## Crystals that contain zinc, with computed effective hole mass and band gap

Calculations with r2SCAN in the unnamed plane-wave code were carried out for 11 crystals that contain zinc, and the resulting effective hole mass and band gap are tabulated below. Before the values were computed, the structures were relaxed with PBEsol. It should be kept in mind that the mean atomic mass depends only on the formula and is not a computed result.

| crystal | structure | mean atomic mass (u) | hole mass (mₑ) | band gap (eV) |
|---|---|---|---|---|
| Zn2CdHgTe2Se2 | Pc | 107.11 | 0.172 | 0.7 |
| ZnCd2HgSe4 | Cm | 100.83 | 0.457 | 0.3 |
| Zn2TeSe | P2 | 84.33 | 0.228 | 1.1 |
| SrZnTeO | Cmcm | 74.15 | 0.382 | 0.9 |
| Zn10Te3SeS6 | P1 | 65.40 | 0.379 | 2.1 |
| ZnSn5O6 | Cm | 62.91 | 0.958 | 1.0 |
| Zn4Cd3SnO8 | Cm | 52.84 | 1.039 | 0.9 |
| Ba2ZnH6 | I4/mmm | 38.45 | 0.357 | 2.1 |
| MgZn4O5 | R3m | 36.58 | 0.715 | 1.5 |
| Mg3Zn2O5 | R-3m | 28.37 | 1.230 | 3.1 |
| Mg3ZnSi4N8 | P1 | 22.67 | 1.223 | 4.3 |

If the crystals are compared pairwise, the one with the higher mean atomic mass mostly has the smaller effective hole mass. Exceptions do occur. For ZnCd2HgSe4, a mean atomic mass of 100.83 u is found together with an effective hole mass of 0.457 mₑ, and for Ba2ZnH6, a mean atomic mass of 38.45 u together with an effective hole mass of 0.357 mₑ. Thus ZnCd2HgSe4 has the higher mean atomic mass, but its effective hole mass is larger. Averaged over the 4 crystals that contain tellurium, the effective hole mass comes to 0.290 mₑ, against 0.854 mₑ for the crystals that do not. Of the crystals listed, Mg3Zn2O5 has the largest effective hole mass (1.230 mₑ), while Zn2CdHgTe2Se2 has the smallest effective hole mass (0.172 mₑ).